Listed below are the maximum atomic spin moments of 18 crystals that contain iron, as calculated with LDA using GPAW 26.7.0. The geometries were not relaxed in these calculations but had been optimized earlier with r2SCAN. The mean atomic mass is not a calculated quantity. It follows directly from the chemical formula. No conclusion about the synthesis of all of these crystals can be drawn from calculations of this type, and some of them have been described only on paper.

```
crystal,structure,max. spin moment of an atom (μB),mean atomic mass (u)
FePO4,P3_121,3.85,25.1
FePO4,P6_422,3.85,25.1
Ba2NbFeO6,Fm-3m,3.75,51.9
RbFeCl3,P6_3/mmc,3.36,49.5
K3NaFeCl6,R-3m,3.36,37.2
Ba2TaFeO6,P4/mmm,3.27,60.7
FePd3,Cu3Au type,3.13,93.8
MnFeNi9Pt,Amm2,3.02,69.5
FeCu2SnSe4,I-42m,3.01,77.2
FeCu2GeSe4,I-42m,3.01,71.4
FeNi3,Cu3Au type,2.76,58.0
KFeSe2,C2/c,2.75,63.2
FeNiPt2,P3m1,2.72,126.2
Fe2CoGe,F-43m,2.53,60.8
Fe2CoSi,F-43m,2.49,49.7
NaY2FeO6,R-3,2.33,35.3
NaSc2FeO6,R-3,2.29,26.5
Al8FeRuOs2,Pm,0.36,62.8
```

The maximum atomic spin moment does not follow the mean atomic mass in any clear way for these crystals.